This table holds calculated formation energy, density and volume per atom for 9 crystals of space group Cmcm. The method was PET-OMat-S+D3(BJ), and the program was UPET 0.3.1. The mean atomic mass is not a calculated result but follows from the formula.

```
crystal  formation energy (eV/atom)  mean atomic mass (u)  density (g/cm³)  volume per atom (Å³)
InI                          -0.702                   121            5.606                 35.80
BaSe3                        -0.981                    94            4.702                 33.04
ZrTe5                        -0.477                   122            6.309                 31.99
InBr                         -0.873                    97            5.152                 31.38
K2NiAs2                      -0.380                    57            3.808                 25.01
AgAuS                         0.013                   112            9.470                 19.69
Ag2S                         -0.079                    83            7.247                 18.93
WMo3S8                       -0.996                    61            5.746                 17.54
YScInN3                      -1.268                    48            6.269                 12.83
```

InI has the largest volume per atom in the table, 35.80 Å³. The smallest belongs to YScInN3, with 12.83 Å³. Mean atomic mass and volume per atom tend to rise together in this table. The tendency fails for AgAuS and BaSe3: mean atomic mass 112 u against 94 u, volume per atom 19.69 Å³ against 33.04 Å³. The crystal with the higher mean atomic mass, AgAuS, has the smaller volume per atom. The tendency likewise fails for Ag2S against K2NiAs2: a higher mean atomic mass (83 u against 57 u) goes with a smaller volume per atom (18.93 Å³ against 25.01 Å³). For the 3 crystals that contain sulfur, the volume per atom averages 18.72 Å³. The remaining crystals average 28.34 Å³.